Calculated with SevenNet-l3i5 in SevenNet, the Young's modulus, maximum zone-centre phonon frequency without LO shift, elastic constant C44 and lattice parameter a of 6 crystals with the antifluorite structure are set out below.

```
crystal	Young's modulus (GPa)	max. phonon at Γ, no LO shift (cm⁻¹)	C44 (GPa)	a (Å)
Ti2Ni	35.1	207.2	6	5.828
Ba2Si	23.0	71.2	5	8.075
Ni2Si	132.4	335.4	55	5.313
Pt2Si	48.8	279.8	29	5.742
Mg2Si	65.4	197.3	25	6.361
Co2Si	188.7	456.0	70	5.249
```

Of the crystals listed, Co2Si has the highest maximum zone-centre phonon frequency without LO shift (456.0 cm⁻¹) and Ba2Si the lowest maximum zone-centre phonon frequency without LO shift (71.2 cm⁻¹). Ranked by maximum zone-centre phonon frequency without LO shift, the crystals fall in exactly the reverse order of their ranking by lattice parameter a.